**Computed mean nearest-neighbour distance, electron affinity and ionisation energy of films that contain barium**

I calculated the mean nearest-neighbour distance, electron affinity and ionisation energy of 8 films that contain barium with r2SCAN+rVV10 in the unnamed code. The results are in the table.

| crystal | crystal structure | film | mean nearest-neighbour distance (Å) | electron affinity (eV) | ionisation energy (eV) |
|---|---|---|---|---|---|
| Ba2YNbO6(110) | Fm-3m | 6.0 Å | 2.11 | 2.56 | 5.232 |
| Ba3Sc2O6(101) | I4/mmm | 12.1 Å | 2.19 | 1.58 | 4.402 |
| Ba3Lu2O6(101) | I4/mmm | 8.4 Å | 2.24 | 1.26 | 4.261 |
| BaNiF6(11-20) | R-3m | 11.0 Å | 1.89 | 7.08 | 8.944 |
| Ba4CdHgSn2(10-10) | R-3m | 3.5 Å | 3.36 | 2.35 | 2.589 |
| BaMg2As2(11-20) | P-3m1 | 13.4 Å | 2.77 | 2.53 | 4.218 |
| BaSrCa2Sb2O(100) | I4mm | 9.6 Å | 2.74 | 2.20 | 2.619 |
| BaMoO4(001) | I4_1/a | 12.6 Å | 1.93 | 2.76 | 7.128 |

The mean nearest-neighbour distance and the ionisation energy mostly run opposite: where the mean nearest-neighbour distance is larger, the ionisation energy tends to be lower. Not every pair follows the tendency. BaMg2As2(11-20) has a larger mean nearest-neighbour distance than BaSrCa2Sb2O(100) (2.77 Å against 2.74 Å), yet its ionisation energy of 4.218 eV is higher than the 2.619 eV of BaSrCa2Sb2O(100). The ionisation energy ranges from 2.589 eV for Ba4CdHgSn2(10-10) to 8.944 eV for BaNiF6(11-20).